Here is a table of 19 sheets that contain hafnium with their band gap and mean nearest-neighbour distance, all calculated with rev-vdW-DF2 in CP2K.

<table>
<tr><th>crystal</th><th>form</th><th>band gap (eV)</th><th>mean nearest-neighbour distance (Å)</th></tr>
<tr><td>ZrHfO4</td><td>2 layers</td><td>4.38</td><td>2.09</td></tr>
<tr><td>HfS3</td><td>single layer</td><td>1.18</td><td>2.35</td></tr>
<tr><td>ZrHfS6</td><td>single layer</td><td>1.17</td><td>2.34</td></tr>
<tr><td>HfTiN2Cl2</td><td>2 layers</td><td>1.16</td><td>2.19</td></tr>
<tr><td>HfS2</td><td>4 layers</td><td>1.15</td><td>2.54</td></tr>
<tr><td>ZrHf3S8</td><td>2 layers</td><td>1.12</td><td>2.53</td></tr>
<tr><td>ZrHfS4</td><td>2 layers</td><td>1.06</td><td>2.54</td></tr>
<tr><td>HfSeS</td><td>single layer</td><td>0.83</td><td>2.59</td></tr>
<tr><td>HfTiS6</td><td>single layer</td><td>0.62</td><td>2.31</td></tr>
<tr><td>ZrHf3Se8</td><td>single layer</td><td>0.53</td><td>2.68</td></tr>
<tr><td>Hf3TiSe8</td><td>single layer</td><td>0.19</td><td>2.63</td></tr>
<tr><td>HfSnTe2Se2</td><td>single layer</td><td>0.00</td><td>2.77</td></tr>
<tr><td>HfSnTeS3</td><td>single layer</td><td>0.00</td><td>2.58</td></tr>
<tr><td>HfTiPTe2</td><td>single layer</td><td>0.00</td><td>2.66</td></tr>
<tr><td>HfTeS</td><td>3 layers</td><td>0.00</td><td>2.66</td></tr>
<tr><td>Hf3TiTe8</td><td>3 layers</td><td>0.00</td><td>2.85</td></tr>
<tr><td>HfNbS4</td><td>2 layers</td><td>0.00</td><td>2.50</td></tr>
<tr><td>HfSnSe2S2</td><td>2 layers</td><td>0.00</td><td>2.60</td></tr>
<tr><td>HfSnSeS3</td><td>single layer</td><td>0.00</td><td>2.58</td></tr>
</table>

In most cases, a crystal whose mean nearest-neighbour distance is larger has a band gap that is smaller. An example that does not fit is HfSeS against HfNbS4: 2.59 Å against 2.50 Å in mean nearest-neighbour distance, but 0.83 eV against 0.00 eV in band gap, so the band gap of HfSeS is larger.